Table of mean nearest-neighbour distance, band gap and density for crystals that contain chlorine

The table lists 8 crystals that contain chlorine together with their mean nearest-neighbour distance, band gap and density, as calculated with PBE+D4 in CP2K. The mean atomic mass in the table follows from the formula alone, so no calculation was needed for it.

| crystal | mean nearest-neighbour distance (Å) | band gap (eV) | density (g/cm³) | mean atomic mass (u) |
|---|---|---|---|---|
| KAgCl2 (P4/mmm) | 2.944 | 1.5 | 3.51 | 54.47 |
| LaSbN2Cl2 (Pmm2) | 2.405 | 0.0 | 4.42 | 59.93 |
| LiAg4Cl5 (C2/m) | 2.682 | 1.3 | 5.01 | 61.57 |
| CaCl2 (fluorite) | 2.900 | 4.9 | 2.45 | 36.99 |
| BaHgCl2F2 (R-3m) | 2.437 | 1.9 | 4.73 | 74.47 |
| CaCdAsCl (P-6m2) | 2.707 | 0.0 | 3.81 | 65.72 |
| Cu2NCl (C2) | 2.054 | 0.0 | 5.02 | 44.14 |
| Ca2Cd2AsPCl2 (Pmm2) | 2.666 | 0.2 | 3.59 | 60.22 |

- The mean nearest-neighbour distance is largest for KAgCl2 and smallest for Cu2NCl, with values of 2.944 Å and 2.054 Å.
- Where the mean nearest-neighbour distance is larger, the density is usually lower.
- The trend does not hold for LiAg4Cl5 compared with LaSbN2Cl2. With 2.682 Å against 2.405 Å, LiAg4Cl5 has the larger mean nearest-neighbour distance, but its density of 5.01 g/cm³ is higher than that of LaSbN2Cl2, which is 4.42 g/cm³.
- With a mean nearest-neighbour distance of 2.682 Å for LiAg4Cl5 and 2.666 Å for Ca2Cd2AsPCl2, the two are close, yet the density is 5.01 g/cm³ for LiAg4Cl5 and 3.59 g/cm³ for Ca2Cd2AsPCl2.